The table lists the outward shift of the neighbours, defect formation energy and maximum shift of a host atom of 8 point defects in crystals that contain magnesium, calculated with PBE in SIESTA.

\begin{tabular}{lrrrrr}
\hline
crystal & crystal structure & defect & mean outward shift of neighbours (Å) & defect formation energy (eV) & max. shift of a host atom (Å) \\
\hline
Y2MgTe4 & P-6m2 & Y vacancy, cell of 27 atoms & -0.1 & 4.51 & 0.443 \\
MgO & wurtzite & Mg vacancy, cell of 35 atoms & 0.2 & 8.52 & 0.329 \\
MgF2 & P4\_2/mnm & Mg vacancy, +1.5\% biaxial strain in the (001) plane, cell of 23 atoms & 0.1 & 12.80 & 0.166 \\
MgGeN2 & R3m & N vacancy (next to 3 Ge and 1 Mg), cell of 27 atoms & 0.0 & 2.47 & 0.054 \\
Mg3ZnF8 & Pmmm & Zn-on-Mg antisite (site 2 of 3), cell of 36 atoms & 0.0 & 3.50 & 0.034 \\
Mg4InSb & R-3m & Mg-on-In antisite, cell of 24 atoms & 0.0 & 1.20 & 0.027 \\
Mg2ZnO3 & P-3m1 & Mg-on-Zn antisite, cell of 24 atoms & 0.0 & -2.71 & 0.022 \\
MgZnO2 & P3m1 & Zn-on-Mg antisite (site 2 of 2), cell of 32 atoms & 0.0 & 2.16 & 0.014 \\
\hline
\end{tabular}

Of all entries, the Mg vacancy in MgF2 has the highest defect formation energy (12.80 eV) and the Mg-on-Zn antisite in Mg2ZnO3 the lowest (-2.71 eV). A larger maximum shift of a host atom is, as a rule, accompanied by a higher defect formation energy. Compare the Y vacancy in Y2MgTe4 and the Mg vacancy in MgF2: the maximum shift of a host atom is 0.443 Å for the Y vacancy in Y2MgTe4 and 0.166 Å for the Mg vacancy in MgF2, while the defect formation energy is 4.51 eV and 12.80 eV. So the crystal with the larger maximum shift of a host atom here has the lower defect formation energy. The 3 crystals that contain zinc have a mean defect formation energy of 0.98 eV, the others one of 5.90 eV.

Each defect is neutral, and its energy assumes that atoms are exchanged with the pure elements.